### Films with (311) faces: surface energy and work function

This table contains surface energy and work function of 10 films with (311) faces. The values come from PBEsol calculations run in Quantum ESPRESSO.

```
crystal     crystal structure    film  surface energy (J/m²)  work function (eV)
Nb(311)                   bcc   4.0 Å                   2.65               3.991
Mo(311)                   bcc   6.6 Å                   3.54               3.982
Cu3Pt(311)         Cu3Au type   4.4 Å                   2.08               5.066
SrB6(311)               Pm-3m   6.3 Å                   2.58               3.756
Rh(311)                   fcc   3.4 Å                   2.84               4.821
Cu(311)                   fcc   4.3 Å                   1.93               4.481
Al2Pt(311)       antifluorite  10.7 Å                   1.88               4.433
NiSi2(311)           fluorite   8.1 Å                   1.56               5.039
Au(311)                   fcc   6.2 Å                   1.23               5.225
Sr(311)                   bcc   6.5 Å                   0.45               2.616
```

Surface energy and work function show no consistent connection in these data.